This memo covers 11 crystals that contain lanthanum. Their Debye temperature, formation energy, longitudinal speed of sound and shear modulus come from MACE-MPA-0 calculations run in MACE 0.3.16 and are given in the table that follows.

```json
[
  {"crystal": "La3Al", "structure": "Cu3Au type", "elastic Debye temperature (K)": 210, "formation energy (eV/atom)": -0.185, "longitudinal speed of sound (km/s)": 3.4, "shear modulus (GPa)": 24},
  {"crystal": "La2P", "structure": "I4/mmm", "elastic Debye temperature (K)": 259, "formation energy (eV/atom)": -0.977, "longitudinal speed of sound (km/s)": 4.2, "shear modulus (GPa)": 35},
  {"crystal": "LaLuSe3", "structure": "Pnma", "elastic Debye temperature (K)": 214, "formation energy (eV/atom)": -1.956, "longitudinal speed of sound (km/s)": 3.7, "shear modulus (GPa)": 25},
  {"crystal": "LaScRu2O6", "structure": "R3", "elastic Debye temperature (K)": 328, "formation energy (eV/atom)": -2.196, "longitudinal speed of sound (km/s)": 5.4, "shear modulus (GPa)": 33},
  {"crystal": "NaLaSn2O6", "structure": "Pmm2", "elastic Debye temperature (K)": 478, "formation energy (eV/atom)": -2.236, "longitudinal speed of sound (km/s)": 6.3, "shear modulus (GPa)": 71},
  {"crystal": "LaYCl6", "structure": "P-3", "elastic Debye temperature (K)": 235, "formation energy (eV/atom)": -2.465, "longitudinal speed of sound (km/s)": 3.9, "shear modulus (GPa)": 15},
  {"crystal": "LaTaPb2O6", "structure": "C2/m", "elastic Debye temperature (K)": 273, "formation energy (eV/atom)": -2.482, "longitudinal speed of sound (km/s)": 4.2, "shear modulus (GPa)": 36},
  {"crystal": "La8Se3S5O4", "structure": "P1", "elastic Debye temperature (K)": 271, "formation energy (eV/atom)": -2.702, "longitudinal speed of sound (km/s)": 4.4, "shear modulus (GPa)": 30},
  {"crystal": "LaB2BrO4", "structure": "P-1", "elastic Debye temperature (K)": 377, "formation energy (eV/atom)": -2.826, "longitudinal speed of sound (km/s)": 5.0, "shear modulus (GPa)": 33},
  {"crystal": "LaTiAlPbO6", "structure": "P4_2/mmc", "elastic Debye temperature (K)": 543, "formation energy (eV/atom)": -2.914, "longitudinal speed of sound (km/s)": 6.6, "shear modulus (GPa)": 101},
  {"crystal": "LaY3Ta2Nb2O16", "structure": "C2", "elastic Debye temperature (K)": 425, "formation energy (eV/atom)": -3.344, "longitudinal speed of sound (km/s)": 5.8, "shear modulus (GPa)": 58}
]
```

In most rows, a higher Debye temperature is paired with a lower formation energy. Treat this as a tendency, not a rule. A counterexample: NaLaSn2O6 (Debye temperature 478 K, formation energy -2.236 eV/atom) and La8Se3S5O4 (Debye temperature 271 K, formation energy -2.702 eV/atom). The Debye temperature of NaLaSn2O6 is higher, yet its formation energy is higher. Although the Debye temperature of La3Al (210 K) almost matches that of LaLuSe3 (214 K), the formation energy does not: -0.185 eV/atom against -1.956 eV/atom. For the 7 crystals that contain oxygen, the mean formation energy comes to -2.671 eV/atom. For all others it comes to -1.396 eV/atom.